Below are the density of states near the Fermi level and change in volume per atom of 12 point defects in crystals that contain tantalum. All values come from r2SCAN calculations run in VASP.

| crystal | crystal structure | defect | DOS within 0.4 eV of the Fermi level (states/eV per atom) | change in volume (%) |
|---|---|---|---|---|
| TaSiC2 | P3m1 | As-doped, cell of 48 atoms | 0.143 | 2.6 |
| ScTaC2 | Pmmn | 6.25% B | 0.176 | 0.7 |
| Hf3Ta2NbC6 | Pmm2 | 8.33% N | 0.215 | -0.3 |
| TiTaC2 | R-3m | Cl-doped, cell of 28 atoms | 0.274 | 3.8 |
| TiTa2NbAl12 | Pmmm | Sc-doped, cell of 32 atoms | 0.277 | 1.3 |
| ZrTa7C8 | P2/m | 12.5% N | 0.287 | -0.5 |
| TaNb2C3 | P-3m1 | Ti-doped, cell of 24 atoms | 0.333 | -0.7 |
| TaNb3CN3 | P4mm | W-doped, cell of 32 atoms | 0.391 | -0.2 |
| TaVC2 | P4/mmm | Ti-doped, cell of 32 atoms | 0.460 | -0.7 |
| TaWMo3P5 | P3m1 | 20% Se | 0.489 | 2.8 |
| Ti3TaSi4 | Pmmm | Sc-doped, cell of 32 atoms | 0.559 | 1.4 |
| TaV2 | cubic Laves | 12.5% Sc | 1.494 | 1.3 |

TaV2 with 12.5% Sc shows the highest density of states near the Fermi level in the table (1.494 states/eV per atom). The lowest density of states near the Fermi level belongs to As-doped TaSiC2 (0.143 states/eV per atom). The data give no clear connection between change in volume per atom and density of states near the Fermi level. The 8 crystals that contain carbon have a mean density of states near the Fermi level of 0.285 states/eV per atom, against 0.705 states/eV per atom for the others.